# Comparing crystals that contain titanium by density and density of states at the Fermi level

Below are 6 crystals that contain titanium with their density and density of states at the Fermi level, as calculated in the unnamed plane-wave code with r2SCAN+D3(BJ).

| crystal | density (g/cm³) | DOS at the Fermi level (states/eV per atom) |
|---|---|---|
| TiV (Cmmm) | 5.579 | 1.92 |
| TiTa (Cmmm) | 11.028 | 1.67 |
| TiNb (Cmmm) | 6.821 | 1.60 |
| Zr3TiAl3Ga (Pm) | 5.444 | 0.65 |
| TiAl2 (I4/mmm) | 3.598 | 0.46 |
| TiSi2 (Immm) | 4.220 | 0.40 |

On the whole, the density and the density of states at the Fermi level go up together: a higher density tends to come with a higher density of states at the Fermi level. The trend breaks for TiTa and TiV. TiTa has a density of 11.028 g/cm³ and TiV one of 5.579 g/cm³, yet the density of states at the Fermi level is 1.67 states/eV per atom for TiTa and 1.92 states/eV per atom for TiV, so lower for TiTa.